# Change in volume per atom and substitution energy of point defects in crystals that contain silicon

We begin with a table of 18 point defects in crystals that contain silicon and their change in volume per atom and substitution energy. The values come from calculations with PBE, carried out in GPAW.

```
crystal,crystal structure,defect,change in volume (%),substitution energy (eV)
Si7Sn,P-43m,"C-doped, cell of 32 atoms",-3.7,1.445
Si5Ge6Sn,Pm,"B-doped, cell of 24 atoms",-3.6,0.951
Si2Ge,Cm,"Co-doped, cell of 24 atoms",-1.4,1.364
SiC,zinc blende,"N-doped, cell of 32 atoms",-0.8,-0.336
Si9Ge,R3m,"P-doped, cell of 40 atoms",-0.6,0.240
TiTa2WSi4,Pmm2,"Mo-doped, cell of 32 atoms",-0.4,-0.051
Si7Ge,P-4m2,"P-doped, −3% biaxial strain in the (001) plane, cell of 32 atoms",-0.3,0.140
WSi2,I4/mmm,"Mo-doped, cell of 27 atoms",-0.1,-0.481
Si,Ia-3,"Ga-doped, cell of 32 atoms",0.3,0.392
Si4Ge3C,Pm,"B-doped, cell of 32 atoms",0.5,-0.821
La3Si2,P4/mbm,"Sr-doped, cell of 30 atoms",0.5,0.293
Si11Ge,C2,"Ga-doped, cell of 36 atoms",0.6,0.699
SiGe5,P3m1,"Ga-doped, cell of 24 atoms",0.8,0.094
Si7C,P-43m,"B-doped, cell of 32 atoms",1.0,-0.763
ZrSiS,P4/nmm,"Se-doped, cell of 24 atoms",1.2,0.545
Si5Ge,P3m1,"Sb-doped, cell of 36 atoms",1.3,1.085
Si3Ge2,R-3m,"Sb-doped, cell of 30 atoms",1.7,0.974
Si3GeC2,I-4m2,"Bi-doped, cell of 30 atoms",5.2,3.524
```

Knowing the substitution energy of a crystal here tells us little about its change in volume per atom. Of all the crystals listed, Bi-doped Si3GeC2 has the largest change in volume per atom, at 5.2 %. The smallest change in volume per atom belongs to C-doped Si7Sn, at -3.7 %.